**Maximum zone-centre phonon frequency without LO shift, minimum optical phonon frequency, bulk modulus and elastic constant C13 of crystals that contain calcium**

I ran SevenNet-l3i5 calculations in SevenNet for 9 crystals that contain calcium. The table gives their maximum zone-centre phonon frequency without LO shift, minimum optical phonon frequency, bulk modulus and elastic constant C13.

| crystal | max. phonon at Γ, no LO shift (cm⁻¹) | min. optical phonon at Γ (cm⁻¹) | bulk modulus (GPa) | C13 (GPa) |
|---|---|---|---|---|
| CaLaAlO4 (I4mm) | 677 | 122 | 154 | 128.25 |
| BaCaNb2O6 (P4/mmm) | 623 | -99 | 168 | 87.73 |
| CaFe2PbO6 (P4/mmm) | 503 | -87 | 115 | 81.72 |
| CaZrNi2Sb2 (R3m) | 222 | 85 | 86 | 65.66 |
| Ca4ZnO5 (R-3m) | 537 | 59 | 111 | 64.59 |
| CaSc2SnO6 (R-3) | 649 | 142 | 121 | 59.95 |
| SrCa3O4 (R-3m) | 476 | 96 | 96 | 54.63 |
| Ca2SiCO6 (R32) | 1330 | 120 | 66 | 41.45 |
| CaSnBi2O6 (R-3) | 586 | 94 | 73 | 29.65 |

- Crystals with a higher elastic constant C13 mostly have a higher bulk modulus as well. It is a tendency, not a strict rule.
- Against this, CaZrNi2Sb2 has a higher elastic constant C13 than CaSc2SnO6 (65.66 GPa against 59.95 GPa). Its bulk modulus, 86 GPa, is lower than that of CaSc2SnO6, 121 GPa.
- The highest bulk modulus belongs to BaCaNb2O6, with 168 GPa. The lowest belongs to Ca2SiCO6, with 66 GPa.

A phonon frequency below zero in the table is really an imaginary frequency. That means the structure would not stay in this form.